**Table of change in volume per atom and distance to the site's neighbours for point defects in crystals that contain silver**

The table below lists the change in volume per atom and distance to the site's neighbours of 6 point defects in crystals that contain silver, calculated with PET-MAD-S 1.6+D3(BJ) in UPET.

```
crystal     crystal structure                      defect  change in volume (%)  mean distance to neighbours (Å)
Na2Al3AgO6               C2/m  Sn-doped, cell of 48 atoms                 3.293                             2.06
AgI                 rock salt                       25% S                -8.989                             2.98
NaAgBrCl                  R3m                    14.3% Pb                 2.737                             2.94
AlAgO2               P6_3/mmc  As-doped, cell of 32 atoms                 3.621                             2.07
InAgSe2                 I-42d  Zn-doped, cell of 32 atoms                -1.852                             2.43
AgCl                rock salt                    6.25% Hg                 1.823                             2.97
```

Crystals with a larger distance to the site's neighbours mostly have a smaller change in volume per atom. Not every pair follows the pattern. For NaAgBrCl with 14.3% Pb and Zn-doped InAgSe2, the distances to the site's neighbours are 2.94 Å and 2.43 Å, so NaAgBrCl with 14.3% Pb has the larger distance to the site's neighbours, yet the changes in volume per atom are 2.737 % and -1.852 %, and the change in volume per atom of NaAgBrCl with 14.3% Pb is the larger one.